### Point defects in crystals that contain lanthanum compared by defect formation energy and density of states near the Fermi level

Here we collect calculated defect formation energy and density of states near the Fermi level for 13 point defects in crystals that contain lanthanum. The calculations used PBEsol and were run in VASP 6.6.1.

```
crystal     crystal structure                                             defect  defect formation energy (eV)  DOS within 0.4 eV of the Fermi level (states/eV per atom)
LaPd5                  P6/mmm  La-on-Pd antisite (6-fold site), cell of 36 atoms                         -1.29                                                        0.6
La2CuPdSb4              P-4m2                Sb-on-Cu antisite, cell of 32 atoms                          0.80                                                        0.4
LaCu2                  P6/mmm                       La vacancy, cell of 35 atoms                          3.53                                                        0.6
LaScIr4                 F-43m                       La vacancy, cell of 23 atoms                          3.30                                                        0.8
LaMgNi4                 F-43m                       Mg vacancy, cell of 23 atoms                          0.77                                                        0.9
LaNi2Si                  R-3m                       La vacancy, cell of 31 atoms                          3.68                                                        0.7
LaMg4Si3               P4/mmm         Si vacancy (9-fold site), cell of 31 atoms                          1.57                                                        0.4
BaLaMg4                 F-43m                  La interstitial, cell of 25 atoms                          1.60                                                        0.9
La3Co4Sn13              Pm-3n        Sn vacancy (12-fold site), cell of 39 atoms                          0.22                                                        0.4
LaAg2             cubic Laves                  Ag interstitial, cell of 25 atoms                          1.24                                                        0.7
La3InC                  Pm-3m                       In vacancy, cell of 39 atoms                          2.82                                                        0.8
LaSb                rock salt                       La vacancy, cell of 31 atoms                          3.14                                                        0.4
LaOs4As12                Im-3                Os-on-As antisite, cell of 34 atoms                          2.66                                                        0.2
```

The defect formation energy ranges from -1.29 eV for the La-on-Pd antisite in LaPd5 to 3.68 eV for the La vacancy in LaNi2Si. We see no clear trend connecting the defect formation energy to the density of states near the Fermi level here. The defects are neutral, and their energies are for atoms exchanged with the pure elements.